A comparison of Poisson's ratio and Debye temperature across crystals that contain silicon

Listed below are 13 crystals that contain silicon, each with its Poisson's ratio and Debye temperature, all calculated with MACE-MPA-0 as implemented in MACE.

| crystal | structure | Poisson's ratio | elastic Debye temperature (K) |
|---|---|---|---|
| SnSiO4 | Cmmm | 0.26 | 726.8 |
| ZnCdSiGeO6 | Pc | 0.28 | 627.3 |
| SiO2 | P3_121 | 0.07 | 565.1 |
| Si11Ge | P3m1 | 0.25 | 543.6 |
| SiGeO4 | F-43m | 0.35 | 527.5 |
| Nb3Si4Ge2C5 | Cm | 0.27 | 500.1 |
| FePdSi2 | P2_1 | 0.31 | 477.5 |
| ZnCdSiO4 | Imma | 0.36 | 440.1 |
| Ni2PtRu3Si3 | Amm2 | 0.33 | 406.9 |
| Ni2Pd2SiGe3 | Pm | 0.33 | 321.9 |
| CoPtSi2 | P2_1 | 0.40 | 300.1 |
| EuRh2SiAs | Cmcm | 0.27 | 298.9 |
| Pt6SiGe2 | P-6 | 0.45 | 157.7 |

The Poisson's ratio and the Debye temperature move in opposite directions in most cases, though not in every pair of crystals. SiGeO4 departs from this tendency. Its Poisson's ratio is higher than that of EuRh2SiAs (0.35 against 0.27), yet its Debye temperature is higher (527.5 K against 298.9 K). Pt6SiGe2 stands at the upper end of the range, with a Poisson's ratio of 0.45, and SiO2 at the lower end, with 0.07.